## Table of calculated volume per atom, minimum optical phonon frequency and elastic constant C33: crystals that contain tungsten

For 13 crystals that contain tungsten, the volume per atom, minimum optical phonon frequency and elastic constant C33 were calculated with PBEsol, using the unnamed plane-wave code. The results are given in the table below.

```
crystal,volume per atom (Å³),min. optical phonon at Γ (cm⁻¹),C33 (GPa)
Li2ZrWO6 (P4/m),11.6,-256.95,468.8
W6Si2Ge (P-62m),14.7,42.12,339.8
Cu2PtW (P4/mmm),13.5,63.67,213.8
Nb3Al2W3 (R32),16.0,77.44,317.4
Ti3W5 (R32),15.9,92.62,274.8
Al5CuWMo (P4/mmm),14.4,97.18,318.3
TaW7 (P-4m2),16.1,101.30,588.1
VW2N3 (P-6m2),9.5,106.28,815.0
Ru2WMo (P4/mmm),14.4,123.14,439.6
TiAl10W (P312),15.5,125.18,227.2
ZrWN (P3m1),13.7,135.28,439.6
VWSi2Ge2 (P4/mmm),13.7,139.28,407.1
TiWO4 (I-4m2),10.8,162.21,251.4
```

At the upper end of the elastic constant C33 values is VW2N3, with 815.0 GPa. At the lower end is Cu2PtW, with 213.8 GPa. In this table, the elastic constant C33 and the volume per atom show no clear relation to each other. Of the crystals in the table, 3 contain titanium. Their mean elastic constant C33 is 251.1 GPa, while the remaining crystals average 434.8 GPa.

Negative values in the phonon frequency table are the usual way of listing imaginary frequencies. Any such entry means the structure, as given, is not stable.